The data set covers 16 crystals of space group P3m1. Their elastic constant C13, band gap and Debye temperature are computed values, from r2SCAN calculations run in VASP.

```
crystal     C13 (GPa)  band gap (eV)  elastic Debye temperature (K)
AlGaBi2            19          0.000                            202
MgBeHg2Te4         27          0.573                            165
MgHg2Te2Se         28          0.000                            150
AlGa5As6           33          1.073                            358
AlIn3Sb3N          34          0.000                            184
Cd4TeSe3           34          0.551                            173
InBSbN             36          0.000                            362
Mg3HgSeS3          39          1.260                            253
Be3HgSeS3          42          0.582                            377
Al2InP3            43          1.581                            438
MgSnPbS3           47          0.348                            289
InBAsN             47          0.000                            460
AlAgS2             50          2.317                            350
AgGaS2             52          1.212                            249
ScAlGaN3           92          1.749                            826
YScAlN3            93          0.729                            732
```

The highest Debye temperature in the table belongs to ScAlGaN3 (826 K), and the lowest to MgHg2Te2Se (150 K). On the whole, elastic constant C13 and Debye temperature rise together: where the elastic constant C13 is higher, the Debye temperature tends to be higher as well. AgGaS2 and InBSbN go against this tendency. The elastic constant C13 of AgGaS2 is higher (52 GPa compared with 36 GPa), but its Debye temperature, at 249 K, is lower than the 362 K of InBSbN.